Density, volume per atom and maximum zone-centre phonon frequency without LO shift of crystals of three elements

The values in the following table, the density, volume per atom and maximum zone-centre phonon frequency without LO shift of 17 crystals of three elements, were obtained from LDA calculations in VASP 6.6.1. The mean atomic mass listed here follows from the formula and is not an outcome of the calculations.

| crystal | mean atomic mass (u) | density (g/cm³) | volume per atom (Å³) | max. phonon at Γ, no LO shift (cm⁻¹) |
|---|---|---|---|---|
| Li3BrO (Pm-3m) | 23.34 | 3.31 | 11.700 | 509.2 |
| Na3ClO (Pm-3m) | 24.08 | 2.37 | 16.876 | 446.4 |
| CaTiO3 (P4mm) | 27.19 | 4.01 | 11.262 | 664.4 |
| GaAlN2 (Pmc2_1) | 31.18 | 4.85 | 10.684 | 730.0 |
| CsCaH3 (cubic perovskite) | 35.20 | 3.27 | 17.891 | 1112.9 |
| Al2AsN (P4/mmm) | 35.72 | 4.45 | 13.317 | 499.6 |
| VSbO5 (Amm2) | 36.10 | 4.84 | 12.385 | 971.1 |
| TiVSi2 (Pmm2) | 38.74 | 4.80 | 13.400 | 453.9 |
| Al2SbP3 (P3m1) | 44.77 | 3.25 | 22.908 | 455.2 |
| ZnSnN2 (R3m) | 53.03 | 6.69 | 13.171 | 636.9 |
| BePbN2 (I-42d) | 61.06 | 8.71 | 11.643 | 664.2 |
| Ga4SbP3 (Amm2) | 61.70 | 4.75 | 21.562 | 363.7 |
| Zn2AsBr (R3m) | 71.40 | 5.02 | 23.616 | 267.7 |
| Li2CuBi (Heusler) | 71.60 | 7.59 | 15.671 | 340.5 |
| ZnInGe (half-Heusler) | 84.28 | 6.56 | 21.335 | 143.8 |
| In2SeS (R3m) | 85.17 | 5.35 | 26.432 | 267.0 |
| In4BiSb3 (P-43m) | 129.19 | 6.22 | 34.490 | 172.8 |

Among these crystals, ZnInGe has the lowest maximum zone-centre phonon frequency without LO shift, 143.8 cm⁻¹, and CsCaH3 the highest, 1112.9 cm⁻¹. On the whole, the volume per atom is smaller where the maximum zone-centre phonon frequency without LO shift is higher, although the rule is not strict. One exception is CsCaH3, which has a higher maximum zone-centre phonon frequency without LO shift than Li3BrO (1112.9 cm⁻¹ against 509.2 cm⁻¹) but a larger volume per atom (17.891 Å³ against 11.700 Å³).